Mean nearest-neighbour distance and band gap of films that contain aluminium

The following table contains calculated values of the mean nearest-neighbour distance and band gap for 18 films that contain aluminium. The calculations were carried out in VASP with PBE.

```
crystal             crystal structure                     film  mean nearest-neighbour distance (Å)  band gap (eV)
LuAlO3(11-20)                     R3c                    7.9 Å                               1.9095          3.601
AlBN2(11-20)                     P3m1                    7.2 Å                               1.5966          2.422
AlB2N3(100)                      Imm2                    6.8 Å                               1.5810          2.250
Al3In2As3P2(11-20)                R3m                    4.1 Å                               2.4143          1.914
Al3GaIn2N6(10-10)                P31m                   14.8 Å                               1.9289          1.274
Al2SeS(100)                    Pmn2_1                   11.2 Å                               2.3014          1.219
Al4GaAs2P3(100)                  Imm2                    5.9 Å                               2.3820          0.428
AlCu(10-11)                      R-3m                    7.2 Å                               2.4808          0.000
EuAl2Si2(11-20)                 P-3m1                    8.4 Å                               2.5899          0.000
Ti2Al3Si(010)                       –  12 Å, Si at the surface                               2.7353          0.000
ZnAl4Pd(100)                     I422                    6.2 Å                               2.5526          0.000
AlCo(001)                       P2_13                    9.2 Å                               2.3881          0.000
Al6Co(010)                       Immm                    7.5 Å                               2.5095          0.000
Al4CuPt(110)                     Cmme                    8.9 Å                               2.5220          0.000
AlNi3Ge2(100)                       –   8 Å, Al at the surface                               2.3631          0.000
Al3SbAsP(010)                    Imm2                    6.2 Å                               2.4631          0.000
Al2InAg3(11-20)                     –   9 Å, In at the surface                               2.7698          0.000
TaAl(010)                        Cmmm                   10.5 Å                               2.7884          0.000
```

Of the crystals listed, TaAl(010) has the largest mean nearest-neighbour distance, at 2.7884 Å, and AlB2N3(100) the smallest, at 1.5810 Å. A larger mean nearest-neighbour distance tends to go with a smaller band gap in this table. Al3In2As3P2(11-20) and AlNi3Ge2(100) run against this tendency. Although Al3In2As3P2(11-20) has the larger mean nearest-neighbour distance (2.4143 Å, compared with 2.3631 Å for AlNi3Ge2(100)), its band gap of 1.914 eV is larger than the 0.000 eV of AlNi3Ge2(100). A similar mean nearest-neighbour distance does not imply a similar band gap: Al3In2As3P2(11-20) and Al4GaAs2P3(100), at 2.4143 Å and 2.3820 Å, have a band gap of 1.914 eV and 0.428 eV respectively.